### Density and lattice parameter c of crystals with the wurtzite structure

The table below gives density and lattice parameter c for 10 crystals with the wurtzite structure, all calculated with rSCAN using VASP 6.6.1.

```
crystal	density (g/cm³)	c (Å)
BP	3.0	5.2832
InN	6.9	5.7304
AcN	8.0	6.2688
SiGe	3.9	6.4661
ZnSe	5.3	6.5690
SiSn	4.5	7.0061
InAs	5.5	7.0870
ZnTe	5.6	7.0989
MgTe	3.7	7.4551
CdTe	5.6	7.6060
```

Between lattice parameter c and density there is no clear pattern in this table. Density ranges from 3.0 g/cm³ for BP up to 8.0 g/cm³ for AcN.